Volume per atom, density, product of resistivity and mean free path and Drude plasma energy of elemental crystals

The table lists 9 elemental crystals. For each crystal it gives the volume per atom, density, product of resistivity and mean free path and Drude plasma energy. All values were calculated with PBE+D3(BJ) in VASP 6.6.1.

| crystal | volume per atom (Å³) | density (g/cm³) | resistivity × mean free path (×10⁻¹⁶ Ω m²) | Drude plasma energy (eV) |
|---|---|---|---|---|
| K (bcc) | 68.8 | 0.9 | 21.304 | 4.283 |
| Ca (fcc) | 40.2 | 1.7 | 11.977 | 4.027 |
| Sn (I4_1/amd) | 27.2 | 7.3 | 8.293 | 9.127 |
| In (fcc) | 26.2 | 7.3 | 6.985 | 10.538 |
| Sn (fcc) | 26.8 | 7.4 | 6.245 | 11.111 |
| Ag (fcc) | 16.9 | 10.6 | 8.384 | 9.203 |
| Tl (bcc) | 29.5 | 11.5 | 9.361 | 8.445 |
| Tl (fcc) | 29.3 | 11.6 | 7.988 | 8.944 |
| Au (fcc) | 17.2 | 19.0 | 8.424 | 8.924 |

Crystals with a larger volume per atom mostly have a lower Drude plasma energy. This is a tendency, not a strict rule. Compare Sn (I4_1/amd) with Au. The volume per atom is larger for Sn (I4_1/amd), at 27.2 Å³ against 17.2 Å³. The Drude plasma energy of Sn (I4_1/amd), 9.127 eV, is nevertheless higher than that of Au, 8.924 eV. Of all crystals here, K has the largest volume per atom. Its value is 68.8 Å³. The smallest volume per atom is that of Ag, at 16.9 Å³.